### Calculated values of volume per atom and band gap for crystals of space group Cc

Calculations with PBEsol in VASP 6.6.1 supply the volume per atom and band gap of 12 crystals of space group Cc, and the table collects the results.

| crystal | volume per atom (Å³) | band gap (eV) |
|---|---|---|
| SnO2 | 22.1 | 2.167 |
| HfSi2N4 | 10.6 | 1.860 |
| Be3Te2S | 19.2 | 1.827 |
| InSbSe3 | 27.4 | 0.650 |
| LiPSe2 | 20.1 | 0.536 |
| TaCu3As2I2 | 23.8 | 0.431 |
| Ag2SiTe3 | 29.3 | 0.226 |
| AlGa3Sb4 | 28.7 | 0.206 |
| ZnSnSbP | 26.3 | 0.180 |
| Ag2SnTe3 | 32.3 | 0.000 |
| Ag2GeTe3 | 30.2 | 0.000 |
| Ag2PbTe3 | 33.4 | 0.000 |

A general trend links the two properties, in that a larger volume per atom usually comes with a smaller band gap. SnO2 and Be3Te2S run against this tendency. SnO2 has the larger volume per atom (22.1 Å³ against 19.2 Å³), while its band gap of 2.167 eV is larger than the 1.827 eV of Be3Te2S.

Likewise, InSbSe3 has a larger volume per atom than TaCu3As2I2, at 27.4 Å³ compared with 23.8 Å³, and yet the band gap of InSbSe3 (0.650 eV) is larger than that of TaCu3As2I2 (0.431 eV). Averaged over the 4 crystals that contain silver, the volume per atom comes to 31.3 Å³. The remaining crystals give a mean of 22.3 Å³. Ag2PbTe3 stands out with a volume per atom of 33.4 Å³, the largest in the table, while the volume per atom of HfSi2N4, at 10.6 Å³, is the smallest.

It is worth remembering that PBEsol usually gives band gaps that are smaller than those measured.